A look at crystals of space group Cmm2 through their volume per atom and band gap

None of the numbers in this table were measured. They are the volume per atom and band gap of 8 crystals of space group Cmm2, computed with PBEsol in CP2K 2026.2.

| crystal | volume per atom (Å³) | band gap (eV) |
|---|---|---|
| HfGe2SnO8 | 11.1 | 1.4 |
| Nb2MoO8 | 14.1 | 1.3 |
| WMoO6 | 13.9 | 1.0 |
| V2MoO8 | 13.1 | 0.8 |
| ZnCd3Se2S2 | 25.4 | 0.7 |
| GaIn3Sb2P2 | 28.9 | 0.0 |
| WMoSi2Ge2 | 14.4 | 0.0 |
| NbMo | 16.5 | 0.0 |

If we separate the 4 crystals that contain oxygen from the rest, the mean band gap comes to 1.1 eV for that group and 0.2 eV for the others. The band gap and the volume per atom are broadly linked in an inverse way, in that crystals with a larger band gap mostly show a smaller volume per atom. One exception is Nb2MoO8. Its band gap of 1.3 eV is larger than the 0.8 eV of V2MoO8, but its volume per atom, at 14.1 Å³, is larger than that of V2MoO8, at 13.1 Å³. ZnCd3Se2S2 and WMoSi2Ge2 also go against the trend. Although ZnCd3Se2S2 has the larger band gap of the two (0.7 eV versus 0.0 eV), the volume per atom of ZnCd3Se2S2 is larger: 25.4 Å³, compared with 14.4 Å³ for WMoSi2Ge2. As a rule, PBEsol underestimates band gaps compared with measurement.